## Crystals of space group P2_1/m and their calculated band gaps

For 8 crystals of space group P2_1/m, we calculated the band gaps with r2SCAN, using VASP. The results are collected in the table below. The calculations start from structures that had been relaxed with r2SCAN+D3(BJ). The mean atomic mass in the table is not a result of the calculations but follows directly from the formula.

<table>
<tr><th>crystal</th><th>band gap (eV)</th><th>mean atomic mass (u)</th></tr>
<tr><td>Re2Te3Se</td><td>0.00</td><td>139.0</td></tr>
<tr><td>W2Te3Se</td><td>0.00</td><td>138.2</td></tr>
<tr><td>MoTe2</td><td>0.00</td><td>117.0</td></tr>
<tr><td>Ti2Te3Se</td><td>0.00</td><td>92.9</td></tr>
<tr><td>SnSeS</td><td>1.06</td><td>76.6</td></tr>
<tr><td>HfS3</td><td>1.44</td><td>68.7</td></tr>
<tr><td>Mo2SeS3</td><td>0.91</td><td>61.2</td></tr>
<tr><td>MgSnO2</td><td>2.01</td><td>43.8</td></tr>
</table>

A mean band gap of 0.00 eV is found for the 4 crystals that contain tellurium, compared with 1.35 eV for the rest. Crystals with a higher mean atomic mass tend to have a smaller band gap, although the trend is not strict. Compared with Mo2SeS3, SnSeS has a higher mean atomic mass (76.6 u versus 61.2 u) but a band gap that is larger (1.06 eV versus 0.91 eV), contrary to the general tendency.